### Formation energies for crystals of space group Ama2

For 16 crystals of space group Ama2 I ran PBE calculations in GPAW. The table gives the resulting formation energies. The mean atomic mass column comes straight from the formula.

| crystal | formation energy (eV/atom) | mean atomic mass (u) |
|---|---|---|
| Cu2ZnSnSe4 | -0.340 | 78 |
| VFe2Sn | 0.033 | 70 |
| SrCu2PbSe4 | -0.643 | 92 |
| In2CuAgSe4 | -0.394 | 90 |
| GaInAg2Te4 | -0.247 | 114 |
| SnPb2Se4 | -0.432 | 121 |
| ZnGa2S4 | -0.722 | 48 |
| In2CdSe4 | -0.571 | 94 |
| GaAuGeTe4 | -0.107 | 121 |
| Cr2MoSi | -0.281 | 57 |
| SrTiCu2Se4 | -0.941 | 72 |
| MgZnCd2Te4 | -0.554 | 103 |
| VRe2Sn | 0.254 | 136 |
| Ni2CuSn | -0.115 | 75 |
| Cu2AuSn | -0.010 | 111 |
| VCr2Sn | 0.122 | 68 |

Of all entries, VRe2Sn has the highest formation energy (0.254 eV/atom) and SrTiCu2Se4 the lowest (-0.941 eV/atom). The mean atomic mass does not track the formation energy here, as far as I can see. Mean formation energy: 0.136 eV/atom for the 3 crystals that contain vanadium, -0.412 eV/atom for the rest. Some of these crystals exist only on paper. Whether all of them can be made is not something these calculations show.